I ran PBEsol calculations in GPAW for 14 elemental crystals. The table gives the resulting density and elastic constant C13 for each of them.

```
crystal  structure  density (g/cm³)  C13 (GPa)
Ni             hcp             9.33        149
Ti             hcp             4.76         84
Au          I4/mmm            18.75        163
Na             hcp             1.05          3
Na          I4/mmm             1.05          7
Sb            R-3m             6.83         28
Hg          I4/mmm            13.95         35
Y         P6_3/mmc             4.80         20
Ag             hcp            10.72         81
Cu             hcp             9.20        102
Mg          I4/mmm             1.80         35
Al             hcp             2.74         56
S           P3_121             2.20          9
Mg        P6_3/mmc             1.80         22
```

Crystals with a higher elastic constant C13 mostly have a higher density as well. Compare Ti with Hg: with elastic constant C13 values of 84 GPa and 35 GPa, the elastic constant C13 of Ti is higher. Its density, however, is lower, at 4.76 g/cm³ against 13.95 g/cm³. Mg (I4/mmm) and Y likewise go against the trend. I get 35 GPa and 20 GPa for the elastic constant C13 of Mg (I4/mmm) and Y, so Mg (I4/mmm) has the higher elastic constant C13. Its density, however, is lower: 1.80 g/cm³ for Mg (I4/mmm) and 4.80 g/cm³ for Y.